# Results for films that contain tellurium: ionisation energy and mean nearest-neighbour distance

The ionisation energy and mean nearest-neighbour distance of 13 films that contain tellurium follow, all computed in the unnamed plane-wave code with PBE.

| crystal | crystal structure | film | ionisation energy (eV) | mean nearest-neighbour distance (Å) |
|---|---|---|---|---|
| MgTe(10-10) | NiAs type | 14.7 Å | 5.665 | 2.946 |
| CdHgTeS(11-20) | R3m | 4.5 Å | 5.508 | 2.572 |
| Cd2TeSe(11-20) | R3m | 6.8 Å | 5.454 | 2.682 |
| ZnCd4Te5(100) | Imm2 | 4.6 Å | 5.415 | 2.715 |
| CdHgTeSe(11-20) | P3m1 | 9.1 Å | 5.386 | 2.694 |
| CdTe(11-20) | wurtzite | 11.7 Å | 5.372 | 2.820 |
| Cd2Hg2Te3Se(11-20) | R3m | 4.6 Å | 5.306 | 2.726 |
| Ga2TeS2(100) | I4_1md | 7.2 Å | 5.283 | 2.415 |
| Hg5Te3Se2(11-20) | R3m | 4.6 Å | 5.199 | 2.697 |
| CdHg4TeSe4(010) | Imm2 | 6.7 Å | 5.163 | 2.673 |
| SnPb4Te2Se3(11-20) | R3m | 4.5 Å | 4.802 | 2.895 |
| SnPbTe2(010) | C2/m | 11.5 Å | 4.353 | 3.103 |
| AuGe2SbTe5(11-20) | P3m1 | 4.3 Å | 4.275 | 2.723 |

The table shows no consistent connection between mean nearest-neighbour distance and ionisation energy. The 7 crystals that contain cadmium have a mean ionisation energy of 5.372 eV, the rest 4.929 eV. Compare ZnCd4Te5(100) and AuGe2SbTe5(11-20). Their mean nearest-neighbour distances nearly match at 2.715 Å and 2.723 Å, while their ionisation energies stand clearly apart at 5.415 eV and 4.275 eV. The ionisation energy ranges from 4.275 eV for AuGe2SbTe5(11-20) to 5.665 eV for MgTe(10-10).